Calculated minimum direct gaps of crystals of space group R3c

I calculated the minimum direct gaps of 10 crystals of space group R3c with r2SCAN in VASP 6.6.1 and list the results in the table below. The structures used here had been relaxed beforehand with PBEsol, a different method. Unlike the other columns, the mean atomic mass requires no calculation and is derived from the formula alone.

```
crystal  minimum direct gap (eV)  mean atomic mass (u)
AlGaO3                     4.771                    29
ZrZnO3                     4.407                    41
CdTiO3                     3.018                    42
GaInO3                     2.452                    47
AlBiO3                     3.443                    57
ScBiO3                     3.602                    60
BiFeO3                     1.873                    63
Ag3AsO3                    2.525                    64
AlBiS3                     2.144                    66
AlBiSe3                    1.495                    95
```

- As a rule, though not without exceptions, the crystals with a larger minimum direct gap are those whose mean atomic mass is lower.
- An exception is found for ScBiO3 and CdTiO3: the minimum direct gap of ScBiO3 is larger (3.602 eV against 3.018 eV), yet its mean atomic mass is higher (60 u against 42 u).
- At the upper end of the minimum direct gap values lies AlGaO3 with 4.771 eV. At the lower end lies AlBiSe3 with 1.495 eV.
- Down the group, the minimum direct gap drops at each step: AlBiO3 3.443 eV, AlBiS3 2.144 eV, AlBiSe3 1.495 eV.